### Films that contain silicon: calculated density of states near the Fermi level and work function

Listed below are 8 films that contain silicon together with their density of states near the Fermi level and work function. These quantities were computed at the revPBE level, and GPAW was used for all calculations. The structures used here were obtained from a preceding relaxation with PBE.

| crystal | crystal structure | film | DOS within 0.2 eV of the Fermi level (states/eV per atom) | work function (eV) |
|---|---|---|---|---|
| TiSi(010) | Cmmm | 10.5 Å | 0.71 | 3.52 |
| VSi(010) | Amm2 | 9.0 Å | 0.64 | 3.96 |
| HfIrSi2(100) | Pmn2_1 | 8.1 Å | 0.44 | 4.39 |
| TiNiSi2(100) | Pmn2_1 | 3.8 Å | 0.63 | 4.40 |
| Ni4Si3Ge(100) | – | 10 Å, Ge at the surface | 0.44 | 4.55 |
| IrSi(001) | Pnma | 9.5 Å | 0.53 | 4.66 |
| CoMoSi(100) | Pnma | 12.1 Å | 0.96 | 4.68 |
| WSiGe(100) | I4mm | 8.2 Å | 0.56 | 4.72 |

The work function does not vary in any systematic way with the density of states near the Fermi level for these crystals.